# Calculated values: basal-plane Drude plasma energy and formation energy of crystals that contain ruthenium

The following 7 crystals that contain ruthenium are shown with basal-plane Drude plasma energy and formation energy. The calculations used PBE and were run in VASP 6.6.1.

| crystal | basal-plane Drude plasma energy (eV) | formation energy (eV/atom) |
|---|---|---|
| Al2CoRu (P4/mmm) | 5.226 | -0.621 |
| NiPtRu2 (P3m1) | 6.460 | 0.028 |
| Ru2Ge3 (I4/mmm) | 4.688 | -0.036 |
| Al2CuIrRu2 (P4/mmm) | 5.861 | -0.370 |
| ZrNiRuSi2 (I-4m2) | 3.838 | -0.786 |
| Al2CuRu3 (P-3m1) | 4.923 | -0.269 |
| TiTaCuRu (P4mm) | 3.655 | -0.246 |

The formation energy ranges from -0.786 eV/atom for ZrNiRuSi2 to 0.028 eV/atom for NiPtRu2. In this table, the basal-plane Drude plasma energy does not clearly track the formation energy.